### Data set on films with (100) faces that contain oxygen: band gap, ionisation energy and electron affinity

Listed below are 14 films with (100) faces that contain oxygen and their band gap, ionisation energy and electron affinity, each computed in GPAW with HSE06@PBE. All structures were relaxed beforehand with PBEsol, and these geometries were kept for the present calculations.

| crystal | crystal structure | film | band gap (eV) | ionisation energy (eV) | electron affinity (eV) |
|---|---|---|---|---|---|
| SrHfO3(100) | I4/mcm | 8.6 Å | 5.3 | 7.21 | 1.93 |
| GeSnO4(100) | Cmmm | 6.5 Å | 2.7 | 9.54 | 6.85 |
| Ca4SbPO(100) | I4mm | 9.1 Å | 0.7 | 2.87 | 2.16 |
| Ga3InO6(100) | – | 12 Å, In at the surface | 3.7 | 7.88 | 4.19 |
| HfO2(100) | P4_2/nmc | 5.4 Å | 4.2 | 5.80 | 1.59 |
| SiO2(100) | P4_32_12 | 10.1 Å | 4.3 | 8.21 | 3.96 |
| GeO2(100) | Pbcn | 4.3 Å | 3.7 | 9.53 | 5.81 |
| ZrHfO4(100) | P2_1 | 5.0 Å | 5.1 | 8.40 | 3.26 |
| LaTaSi2O8(100) | I-4m2 | 10.3 Å | 4.9 | 8.16 | 3.22 |
| AlGaO3(100) | C2/m | 5.9 Å | 5.0 | 8.55 | 3.55 |
| GaPO4(100) | I-4 | 9.9 Å | 5.1 | 9.87 | 4.73 |
| SnO2(100) | P4_2/mnm | 11.9 Å | 2.9 | 9.30 | 6.40 |
| MgPbO2(100) | P4/nmm | 4.0 Å | 2.8 | 5.55 | 2.76 |
| BAsO4(100) | I-4 | 9.0 Å | 5.0 | 9.80 | 4.80 |

The ionisation energies range from 2.87 eV for Ca4SbPO(100) to 9.87 eV for GaPO4(100). In general, the ionisation energy is higher where the electron affinity is larger. A counterexample is Ga3InO6(100), whose electron affinity (4.19 eV) is larger than that of ZrHfO4(100) (3.26 eV) but whose ionisation energy (7.88 eV) is lower than the value for ZrHfO4(100) (8.40 eV).